Table entries give the density of states near the Fermi level and work function for 11 films that contain silver. These values come from PBE calculations carried out in CP2K. The geometries used here come from an earlier relaxation with PBEsol.

```
crystal,crystal structure,film,DOS within 0.2 eV of the Fermi level (states/eV per atom),work function (eV)
LiInAgPd(110),F-43m,9.0 Å,0.45,4.231
Al9Cu7Ag2(10-10),–,"7 Å, Ag at the surface",0.30,4.335
AlCu4Ag2Sn(100),–,"9 Å, Al at the surface",0.37,4.710
Al6Ag(100),C2/m,13.0 Å,0.43,4.254
Ti2AlCo4Ag(100),Cmmm,12.1 Å,0.61,4.129
Ag3Sn(100),Pmmn,9.6 Å,0.27,4.456
Zn4Ni3Ag(010),Cmmm,6.0 Å,0.53,4.476
CuAg(111),–,"9 Å, Cu at the surface",0.30,4.594
Nb5Cd9Ag6(111),–,"12 Å, Ag at the surface",0.75,4.156
AlCuAg2(100),I-4m2,7.7 Å,0.41,4.399
Zr2Ag(001),I4/mmm,6.0 Å,1.69,3.822
```

The work function ranges from 3.822 eV for Zr2Ag(001) to 4.710 eV for AlCu4Ag2Sn(100). The density of states near the Fermi level and the work function tend to move in opposite directions. AlCu4Ag2Sn(100) and Ag3Sn(100) run against this tendency. AlCu4Ag2Sn(100) has the higher density of states near the Fermi level (0.37 states/eV per atom against 0.27 states/eV per atom), yet its work function is larger (4.710 eV against 4.456 eV). Among the 4 entries that contain copper, the mean work function is 4.510 eV. Among the other entries, it is 4.218 eV.